We begin with a table of 6 crystals of space group R3 and their maximum atomic spin moments. The values come from calculations with revPBE, carried out in FLEUR MaX-R8.1. The crystal structures were relaxed beforehand with PBEsol, a different method from the one used for these values. The column with the mean atomic mass is not calculated. Its values follow from the formula of each crystal.

| crystal | max. spin moment of an atom (μB) | mean atomic mass (u) |
|---|---|---|
| InFe3O6 | 3.749 | 38 |
| ScFeBi2O6 | 3.911 | 61 |
| TiAl3O6 | 0.775 | 22 |
| CdCuSn2O6 | 0.000 | 51 |
| Li2TaOsO6 | 1.408 | 48 |
| Fe3SbO6 | 3.506 | 39 |

Knowing the mean atomic mass of a crystal here tells us little about its maximum atomic spin moment.